### Calculated density of states near the Fermi level, formation energy, lattice parameter a and density of crystals of space group P-4m2 that contain carbon

The table lists the calculated density of states near the Fermi level, formation energy, lattice parameter a and density of 9 crystals of space group P-4m2 that contain carbon, obtained with r2SCAN in the unnamed code.

```
crystal      DOS within 0.2 eV of the Fermi level (states/eV per atom)  formation energy (eV/atom)  a (Å)  density (g/cm³)
Sc2Pd3Ru3C2                                                      0.516                       -0.29   4.09             8.84
Sc2Cu3Ru3C2                                                      0.311                       -0.12   4.02             7.82
Sc2Ni3Ru3C2                                                      0.613                       -0.32   3.95             7.97
Sc2Co3Ru3C2                                                      0.500                       -0.25   3.93             8.12
ZrTaC2                                                           0.328                       -0.38   3.48             8.14
Si2GeC                                                           0.109                        0.28   3.46             3.88
TaNbC2                                                           0.376                       -0.20   3.41             8.82
TiTaC2                                                           0.329                       -0.36   3.37             7.75
VWC2                                                             0.591                        0.16   3.25             8.89
```

Of all entries, Sc2Pd3Ru3C2 has the largest lattice parameter a and VWC2 the smallest lattice parameter a, with 4.09 Å and 3.25 Å. The data show no clear connection between the formation energy and the lattice parameter a. Averaged over the 4 crystals that contain ruthenium, the lattice parameter a is 4.00 Å. The remaining crystals average 3.39 Å.